We calculated change in volume per atom and distance to the site's neighbours for 8 point defects in crystals that contain arsenic. All values come from PBEsol+D3 calculations carried out in SIESTA 5.4.2.

| crystal | crystal structure | defect | change in volume (%) | mean distance to neighbours (Å) |
|---|---|---|---|---|
| NaBeAs | P6_3/mmc | 25% Cd | −1.937 | 2.94 |
| GaIn3SbAs3 | Pmm2 | 16.7% Te, +1% biaxial strain in the (001) plane | 3.076 | 2.81 |
| Mg2AsI | P3m1 | 11.1% Te, −0.75% biaxial strain in the (0001) plane | 0.290 | 2.78 |
| Ga3SbAs2 | P3m1 | 5.56% Sn | 2.047 | 2.73 |
| Al2Ga5Sb4As3 | R3m | 8.33% Te | 0.600 | 2.71 |
| In2AsN | Pmn2_1 | 12.5% S, +2.4% biaxial strain in the (001) plane | −0.497 | 2.65 |
| Al2Ga3Sb4As | Imm2 | 12.5% Se | −1.052 | 2.58 |
| Ga3In3As5P | Pmm2 | 20% S | 0.782 | 2.55 |

Sorting the crystals by distance to the site's neighbours does not bring any clear order into their changes in volume per atom. Averaged over the 5 crystals that contain gallium, the change in volume per atom is 1.091 %, while the remaining crystals average −0.715 %. Of all the entries, GaIn3SbAs3 with 16.7% Te reaches the largest change in volume per atom and NaBeAs with 25% Cd the smallest, with 3.076 % and −1.937 % respectively.